Table: minimum direct gap, density and mean nearest-neighbour distance for crystals that contain tungsten

For this entry we calculated the minimum direct gap, density and mean nearest-neighbour distance of 14 crystals that contain tungsten, using rev-vdW-DF2 as implemented in VASP 6.6.1. Unlike the other columns, the mean atomic mass is simply worked out from the formula.

```
crystal           minimum direct gap (eV)  mean atomic mass (u)  density (g/cm³)  mean nearest-neighbour distance (Å)
WTeS (Pm)                            0.75                 114.5              8.7                                 2.52
W4Te7Se (Pm)                         0.81                 142.3              9.5                                 2.69
W3MoTe4Se4 (Cm)                      1.01                 122.8              8.8                                 2.61
W2SeS3 (P-6m2)                       1.07                  90.5              8.1                                 2.44
W3MoSe8 (Pmm2)                       1.10                 106.6              8.6                                 2.54
WS3 (P-42_1m)                        1.12                  70.0              3.8                                 2.18
W2Se3S (Pmn2_1)                      1.13                 106.1              8.8                                 2.50
W2Mo2TeSe7 (Pm)                      1.20                 103.3              8.1                                 2.56
WMoSe4 (Cm)                          1.25                  99.3              8.0                                 2.54
WMoTe2S2 (P3m1)                      1.26                  99.9              7.8                                 2.53
W2SeS3 (P2/m)                        1.38                  90.5              8.1                                 2.44
W3MoSeS7 (Pm)                        1.53                  79.2              7.2                                 2.42
HgWSO6 (P-42_1m)                     1.80                  56.9              6.8                                 1.77
WO2F2 (Cmcm)                         3.69                  50.8              6.5                                 1.82
```

There is a rough trend in the table: a higher mean atomic mass mostly comes with a larger mean nearest-neighbour distance. Take WTeS (mean atomic mass 114.5 u, mean nearest-neighbour distance 2.52 Å) and W2Mo2TeSe7 (mean atomic mass 103.3 u, mean nearest-neighbour distance 2.56 Å). The first has the higher mean atomic mass, but its mean nearest-neighbour distance is smaller, which goes against the trend. No crystal in the table has a mean nearest-neighbour distance above that of W4Te7Se (2.69 Å) or below that of HgWSO6 (1.77 Å).